PBE calculations in FLEUR gave the net spin moments per atom listed here for 12 crystals of space group P4/mmm that contain copper. Before these calculations, the structures had been relaxed with PBEsol. The mean atomic mass was derived from the formula alone.

```
crystal    net moment per atom (μB)  mean atomic mass (u)
Fe5CoCuPt                      1.85                    75
FeCo2Cu                        1.48                    59
Co3Cu                          1.19                    60
AlCo6Cu                        1.14                    56
CoCu                           0.84                    61
MnGa2Cu                        0.60                    64
ScVCu2                         0.39                    56
AlCo2Cu                        0.31                    52
CoCu5                          0.26                    63
Al2CoCu                        0.09                    44
Al3CoCu2                       0.08                    44
MgCu3O4                        0.00                    35
```

In most pairs of crystals, the one with the larger net spin moment per atom also had the higher mean atomic mass. AlCo6Cu and CoCu5 did not fit the tendency. AlCo6Cu had the larger net spin moment per atom, 1.14 μB against 0.26 μB, and still the lower mean atomic mass, 56 u against 63 u. The net spin moment per atom ranged from 0.00 μB for MgCu3O4 to 1.85 μB for Fe5CoCuPt.